**Table of bulk moduli for crystals of two elements**

Below you'll find 7 crystals of two elements with their bulk moduli. These are calculated values. The method was r2SCAN, run in the unnamed plane-wave code. The mean atomic mass was not calculated. It is read off from the formula of each crystal.

```
crystal,structure,bulk modulus (GPa),mean atomic mass (u)
HfB2,AlB2 type,255,67
LuPd,CsCl type,109,141
TiCu,P4/nmm,144,56
MgPt,P2_13,125,110
NbP2,C2/m,159,52
Mo2N,R-3m,325,69
ErPt3,Pm-3m,193,188
```

For bulk modulus, Mo2N is at the top with 325 GPa. LuPd is at the bottom with 109 GPa. In this set, the mean atomic mass doesn't follow the bulk modulus in any clear direction.